The lattice parameter c and minimum optical phonon frequency of 9 crystals of space group Cmc2_1 that contain nitrogen were computed with PBEsol. The unnamed code was used for all runs, and the table shows the results.

| crystal | c (Å) | min. optical phonon at Γ (cm⁻¹) |
|---|---|---|
| Ge2N2O | 5.1283 | 136 |
| Ti2N2O | 5.4235 | 106 |
| Ga3SbN2 | 5.7118 | 78 |
| Al2GaN3 | 5.0610 | 133 |
| Si2N2O | 4.8651 | 178 |
| Ga3AsN2 | 5.5903 | 95 |
| Mg2SbN3 | 5.3543 | 133 |
| Li2PNO2 | 4.7060 | 195 |
| Ga3PN2 | 5.5301 | 108 |

Crystals with a larger lattice parameter c mostly have a lower minimum optical phonon frequency. An exception to the trend: Ge2N2O has a larger lattice parameter c than Al2GaN3 (5.1283 Å against 5.0610 Å), but a higher minimum optical phonon frequency (136 cm⁻¹ against 133 cm⁻¹). Consider the series Ga3PN2 108 cm⁻¹, Ga3AsN2 95 cm⁻¹, Ga3SbN2 78 cm⁻¹. One element moves down its group, and the minimum optical phonon frequency goes down each time.